Crystals that contain indium: minimum direct gap, maximum zone-centre phonon frequency without LO shift and density

Using the unnamed code with r2SCAN, the minimum direct gap, maximum zone-centre phonon frequency without LO shift and density were calculated for 10 crystals that contain indium. The table below shows what came out. The mean atomic mass is given for reference. It follows from the formula and is not something the calculations produce.

```
crystal	minimum direct gap (eV)	max. phonon at Γ, no LO shift (cm⁻¹)	density (g/cm³)	mean atomic mass (u)
AlInO3 (R32)	3.5	693	5.980	38
AlInO3 (R-3c)	2.8	724	6.357	38
Sc3AlIn2N6 (P31m)	2.3	658	4.733	40
AlGa4InN6 (Cm)	2.1	708	5.905	42
AlGaIn4P6 (P3m1)	1.1	440	4.291	62
In2S3 (R-3)	1.1	334	4.681	65
In2S3 (I4_1md)	2.3	353	3.512	65
InAgS2 (I-42d)	0.8	324	4.836	72
InCuTe2 (P-4m2)	0.3	178	5.929	108
InI (Cmcm)	1.6	82	5.304	121
```

There is a tendency in the table: where the mean atomic mass is higher, the maximum zone-centre phonon frequency without LO shift is usually lower. It is a tendency, not a strict law, so some crystals may not follow it. AlGa4InN6 does not follow this pattern. Its mean atomic mass of 42 u is higher than the 38 u of AlInO3 (R32), yet its maximum zone-centre phonon frequency without LO shift, 708 cm⁻¹, is higher than that of AlInO3 (R32) (693 cm⁻¹). The crystal with the highest maximum zone-centre phonon frequency without LO shift is AlInO3 (R-3c) (724 cm⁻¹), and the one with the lowest maximum zone-centre phonon frequency without LO shift is InI (82 cm⁻¹). The 5 crystals that contain aluminium have a mean maximum zone-centre phonon frequency without LO shift of 645 cm⁻¹, while the rest have a mean of 254 cm⁻¹.